Listed below are 8 crystals of space group I4_1/a that contain sulfur together with their volume per atom and lattice parameter c. Each value comes from a calculation with PET-OMAD-S in UPET.

```
crystal  volume per atom (Å³)  c (Å)
ZrHfS4                   20.2  12.76
LuNbS4                   21.1  13.56
CaMoS4                   22.9  14.83
LaNbS4                   24.2  14.68
WPbS4                    24.5  15.41
SrMoS4                   24.8  15.54
SrWS4                    25.1  15.42
BaMoS4                   27.1  16.34
```

The volume per atom and the lattice parameter c mostly move in the same direction. A crystal with a larger volume per atom usually also has a larger lattice parameter c. Comparing LaNbS4 with CaMoS4 shows an exception. The volume per atom of LaNbS4 is larger (24.2 Å³ against 22.9 Å³), while its lattice parameter c is smaller (14.68 Å against 14.83 Å). For CaMoS4 14.83 Å, SrMoS4 15.54 Å, BaMoS4 16.34 Å, where a single element moves down its group, the lattice parameter c goes up at each step.